## The formation energy and band gap of crystals that contain gallium

For 14 crystals that contain gallium, the table shows the formation energy and band gap. These were obtained from PBE calculations in Quantum ESPRESSO. The column with the mean atomic mass is not a computed result. It is derived from the formula.

```
crystal       structure  mean atomic mass (u)  formation energy (eV/atom)  band gap (eV)
AlGa3O6             R-3                 33.21                      -2.077           3.03
Ga3InO6              Pc                 42.00                      -1.671           1.61
LuGaAg2O4            P1                 65.55                      -1.740           1.17
Sc2GaN3            C2/c                 33.61                      -1.227           1.00
AlGa2In3P6           Pm                 58.06                      -0.343           0.96
AlGaIn2N4          Ama2                 47.80                      -0.361           0.76
Ga8SbAsP6            Cm                 58.77                      -0.351           0.37
Al4Ga4AsN7           Pm                 34.99                      -0.634           0.00
AlGaPN               Pm                 35.42                      -0.428           0.00
Sc4Ga3PN8            Pm                 33.25                      -0.896           0.00
Al2GaBSb4            Pm                 77.69                       0.078           0.00
AlGaIn4As5P          Cm                 80.13                      -0.284           0.00
Ga3In3SbAs4P         Pm                 83.84                      -0.234           0.00
V3Cr3Ga2           Pmm2                 56.03                      -0.105           0.00
```

Most crystals with a larger band gap have a lower formation energy. The rule is not strict. The tendency fails for AlGa2In3P6 and Sc4Ga3PN8. Of the two, AlGa2In3P6 has the larger band gap, with 0.96 eV against 0.00 eV. But the formation energy of AlGa2In3P6 is higher: -0.343 eV/atom against -0.896 eV/atom. At the top of the range in formation energy stands Al2GaBSb4, with 0.078 eV/atom. At the bottom stands AlGa3O6, with -2.077 eV/atom.